### Calculated Poisson's ratio and volume per atom of crystals of space group P-62m that contain nickel

The 10 crystals of space group P-62m that contain nickel in the table below were treated with PET-OMat-S in UPET 0.3.1, and their calculated Poisson's ratio and volume per atom are listed.

```
crystal     Poisson's ratio  volume per atom (Å³)
ThNiPb                0.352                22.821
LaNiAg                0.353                21.055
Ta6NiGe2              0.315                16.716
ZrHfAl2Ni2            0.306                15.823
TiNiSi                0.276                13.174
NiRu2                 0.303                12.885
NiIrSi                0.357                12.399
NiReP                 0.326                12.059
GaNi6Si2              0.324                11.298
Ni6Si2C               0.329                10.150
```

Values of the Poisson's ratio range from 0.276 for TiNiSi to 0.357 for NiIrSi. No clear relationship between the volume per atom and the Poisson's ratio is apparent in this table.